Crystals of space group P-3m1, calculated formation energy and maximum zone-centre phonon frequency without LO shift

This table covers 19 crystals of space group P-3m1. Listed are formation energy and maximum zone-centre phonon frequency without LO shift, calculated at the optB88-vdW level with CP2K.

```
crystal     formation energy (eV/atom)  max. phonon at Γ, no LO shift (cm⁻¹)
Y2Ge2Te5                       −0.8367                                187.15
ZrTaN2                         −1.4397                                481.82
Ge3I4Br2                       −0.7817                                188.17
CaLa2Hf                         0.1972                                116.99
Ge2Sb2Te5                      −0.1202                                159.95
GeSn2Te2Se                     −0.2933                                148.19
PtSnS4                         −0.5008                                338.03
TiTaN2                         −1.5005                                511.31
Al3Pd2                         −0.7888                                318.34
PtSnTe4                        −0.2069                                153.58
CaLa2Sc                         0.0921                                144.86
TiSnS4                         −0.9788                                354.27
GaInS2                         −0.6982                                315.11
Hf2CN4                         −1.4254                               2028.00
Al2Ge2Te5                      −0.2828                                278.68
SrCa2As2                       −1.2619                                213.66
Al3Ru2                         −0.4722                                352.43
CaLa2Ti                         0.2989                                169.97
NbSnS4                         −0.8028                                357.95
```

The highest maximum zone-centre phonon frequency without LO shift in the table belongs to Hf2CN4 at 2028.00 cm⁻¹, the lowest to CaLa2Hf at 116.99 cm⁻¹. Maximum zone-centre phonon frequency without LO shift and formation energy tend to move in opposite directions: where maximum zone-centre phonon frequency without LO shift is higher, formation energy is usually lower. Al3Ru2 and Y2Ge2Te5 run against this tendency. Al3Ru2 has the higher maximum zone-centre phonon frequency without LO shift, 352.43 cm⁻¹ against 187.15 cm⁻¹, yet its formation energy is higher: −0.4722 eV/atom against −0.8367 eV/atom. Of the crystals, 3 contain nitrogen. Their maximum zone-centre phonon frequency without LO shift averages 1007.04 cm⁻¹, against 237.33 cm⁻¹ for the remainder.